The values below were calculated, not measured. They cover ionisation energy, electron affinity and band gap for 6 films that contain indium and were obtained with RPBE in Quantum ESPRESSO. The crystal structures had been relaxed with PBE beforehand.

\begin{tabular}{lrrrrr}
\hline
crystal & crystal structure & film & ionisation energy (eV) & electron affinity (eV) & band gap (eV) \\
\hline
InN(10-10) & wurtzite & 12.4 Å & 4.98 & 4.7 & 0.3 \\
InBP2(11-20) & R3m & 7.4 Å & 4.90 & 4.3 & 0.6 \\
In3SbAsP(100) & Imm2 & 11.1 Å & 4.57 & 4.1 & 0.5 \\
InAs(110) & zinc blende & 8.8 Å & 4.83 & 4.0 & 0.8 \\
Lu2YSc3In3N9(010) & – & 7 Å, Lu at the surface & 3.89 & 2.6 & 1.2 \\
YScInN3(010) & – & 7 Å, Y at the surface & 3.73 & 2.5 & 1.3 \\
\hline
\end{tabular}

Where the ionisation energy was higher, the electron affinity was mostly larger too. The comparison of InAs(110) with In3SbAsP(100) ran the other way. With 4.83 eV against 4.57 eV, InAs(110) had the higher ionisation energy, yet its electron affinity of 4.0 eV was smaller than the 4.1 eV of In3SbAsP(100).